## Computed ionisation energy and minimum direct gap of selected films with (100) faces

For 10 films with (100) faces, the ionisation energy and minimum direct gap were calculated with Quantum ESPRESSO at the PW91 level and are given in the table. Structural relaxation had been carried out beforehand with PBEsol.

| crystal | crystal structure | film | ionisation energy (eV) | minimum direct gap (eV) |
|---|---|---|---|---|
| RbC2N3(100) | Pbcm | 8.6 Å | 6.3 | 4.541 |
| Bi2SeO2(100) | I4/mmm | 7.7 Å | 4.9 | 1.620 |
| RbAuS(100) | Cmcm | 9.9 Å | 4.1 | 1.892 |
| Zr5Ti5Se2O18(100) | – | 10 Å, Se at the surface | 6.9 | 2.133 |
| ZrTiO4(100) | – | 10 Å, O at the surface | 6.4 | 2.685 |
| Pb2SeS(100) | P4/nmm | 8.6 Å | 4.5 | 1.143 |
| Al5As3P2(100) | Imm2 | 7.9 Å | 5.6 | 1.288 |
| Cs2NF(100) | – | 7 Å, Cs at the surface | 4.1 | 0.735 |
| Si2CN4(100) | Aea2 | 13.8 Å | 6.6 | 3.777 |
| GeO2(100) | P4_32_12 | 10.0 Å | 8.4 | 3.120 |

Crystals with a higher ionisation energy mostly also have a larger minimum direct gap. The trend is broken by Zr5Ti5Se2O18(100) and RbC2N3(100). With 6.9 eV, Zr5Ti5Se2O18(100) has a higher ionisation energy than RbC2N3(100) with 6.3 eV, but the minimum direct gap of Zr5Ti5Se2O18(100) (2.133 eV) is smaller than that of RbC2N3(100) (4.541 eV). The ionisation energy of RbC2N3(100) is 6.3 eV and that of ZrTiO4(100) is 6.4 eV, almost equal. Their minimum direct gaps differ clearly, 4.541 eV against 2.685 eV. RbC2N3(100) has the largest minimum direct gap (4.541 eV) and Cs2NF(100) the smallest (0.735 eV).